Below are 8 crystals with the Heusler structure. For each one the table gives the Drude plasma energy and lattice parameter a, as calculated with r2SCAN in the unnamed code.

```
crystal  Drude plasma energy (eV)  a (Å)
Al2NiCu                      7.26  5.809
ZrAlNi2                      4.52  6.084
Al2CoAu                      5.99  6.017
Al2CoIr                      4.13  5.844
Al2CoCu                      6.29  5.777
Al2NiRh                      6.54  5.865
Al2CoAg                      6.05  6.014
TiTaCu2                      3.64  6.147
```

For Drude plasma energy, the extremes are Al2NiCu (7.26 eV), with the highest value, and TiTaCu2 (3.64 eV), with the lowest value. Crystals with a larger lattice parameter a tend to have a lower Drude plasma energy, though there are exceptions. Exceptions exist. Take Al2CoAu: its lattice parameter a, 6.017 Å, is larger than that of Al2CoIr, 5.844 Å. Yet its Drude plasma energy, 5.99 eV, is higher than that of Al2CoIr, 4.13 eV. Consider the series Al2CoCu 6.29 eV, Al2CoAg 6.05 eV, Al2CoAu 5.99 eV, where one element moves down its group. Each step lowers the Drude plasma energy.